### Films with (0001) faces and their calculated density of states near the Fermi level and maximum atomic spin moment

I ran PBE calculations in FLEUR MaX-R8.1 for 10 films with (0001) faces, and the table gives the resulting density of states near the Fermi level and maximum atomic spin moment. Before these calculations, the structures were relaxed with a different method, PBEsol.

| crystal | crystal structure | film | DOS within 0.2 eV of the Fermi level (states/eV per atom) | max. spin moment of an atom (μB) |
|---|---|---|---|---|
| CrSn2(0001) | – | 7 Å, Cr at the surface | 0.732 | 3.37 |
| FeRh(0001) | – | 9 Å, Fe at the surface | 1.565 | 2.82 |
| FeCo2(0001) | P-3m1 | 6.1 Å | 1.159 | 2.38 |
| FeCoIr(0001) | – | 12 Å, Ir at the surface | 1.302 | 2.10 |
| Pr2O3(0001) | P-3m1 | 5.9 Å | 1.856 | 1.94 |
| Co2Cu5(0001) | – | 14 Å, Co at the surface | 0.730 | 1.77 |
| CoPd(0001) | – | 8 Å, Pd at the surface | 0.997 | 1.76 |
| Co(0001) | hcp | 13.9 Å | 0.840 | 1.76 |
| NiPtRh(0001) | – | 13 Å, Rh at the surface | 1.301 | 0.98 |
| Fe3Ru2(0001) | – | 10 Å, Ru at the surface | 1.244 | 0.00 |

At the upper end of the maximum atomic spin moment values is CrSn2(0001) with 3.37 μB. At the lower end is Fe3Ru2(0001) with 0.00 μB. The maximum atomic spin moment does not follow the density of states near the Fermi level in any recognisable pattern here. With densities of states near the Fermi level of 0.732 states/eV per atom and 0.730 states/eV per atom, CrSn2(0001) and Co2Cu5(0001) hardly differ in this respect, whereas their maximum atomic spin moments of 3.37 μB and 1.77 μB do.